## Table of mean nearest-neighbour distance and density: crystals of space group I4/mcm

Calculated with r2SCAN in VASP 6.6.1: mean nearest-neighbour distance and density of 13 crystals of space group I4/mcm. Mean atomic masses come from the formulas, not from the calculations.

| crystal | mean nearest-neighbour distance (Å) | mean atomic mass (u) | density (g/cm³) |
|---|---|---|---|
| GaInS2 | 2.450 | 62 | 4.5 |
| AlTlCl4 | 2.508 | 62 | 4.0 |
| RbAgF3 | 2.320 | 50 | 5.0 |
| Ta2Co | 2.560 | 140 | 15.2 |
| AlPt3 | 2.598 | 153 | 17.2 |
| YScO3 | 2.104 | 36 | 4.9 |
| AlBiO3 | 2.013 | 57 | 8.8 |
| GaInS3 | 2.447 | 56 | 4.6 |
| Pd2B | 2.330 | 75 | 10.5 |
| Zr2Ir | 2.805 | 125 | 10.2 |
| W2Ge | 2.578 | 147 | 15.9 |
| SrHfO3 | 2.178 | 63 | 7.7 |
| Co2B | 2.117 | 43 | 8.3 |

Of all entries, AlPt3 shows the highest density (17.2 g/cm³) and AlTlCl4 the lowest (4.0 g/cm³). As a rule, where the density is higher, the mean atomic mass is higher too. Co2B and GaInS2 go against this. Co2B has the higher density (8.3 g/cm³ against 4.5 g/cm³), yet its mean atomic mass is lower: 43 u against 62 u. Despite heavier atoms, GaInS2 is the less dense one. Its volume per atom is 22.91 Å³, compared with 8.60 Å³ in Co2B, and since density is mean atomic mass divided by volume per atom, that settles it. Also against the tendency: RbAgF3 has a higher density than AlTlCl4 (5.0 g/cm³ and 4.0 g/cm³), while its mean atomic mass is lower (50 u and 62 u). AlTlCl4 is less dense than RbAgF3 even though its atoms are heavier. They take up more room: 25.89 Å³ per atom against 16.51 Å³. Density is mean atomic mass over volume per atom, so this accounts for the difference.